For 9 crystals of space group Pm we computed the effective electron mass and minimum direct gap with PBEsol in VASP 6.6.1, and the results are collected in the table.

```
crystal     electron mass (mₑ)  minimum direct gap (eV)
HfTi3O8                   1.68                    3.149
Cs2PNO6                   1.02                    2.985
YSc2AlN4                  0.70                    1.996
WGeO5                     0.66                    1.324
LaLu2YO6                  0.59                    3.531
ScAl3O6                   0.51                    3.277
Zr2SnPb3O9                0.47                    2.728
HfGe5N8                   0.25                    1.582
AlGa5N6                   0.19                    2.037
```

Knowing the minimum direct gap of a crystal in this table tells you little about its effective electron mass. If we split the table into the 6 crystals that contain oxygen and the rest, the mean minimum direct gap comes out at 2.832 eV and 1.872 eV respectively.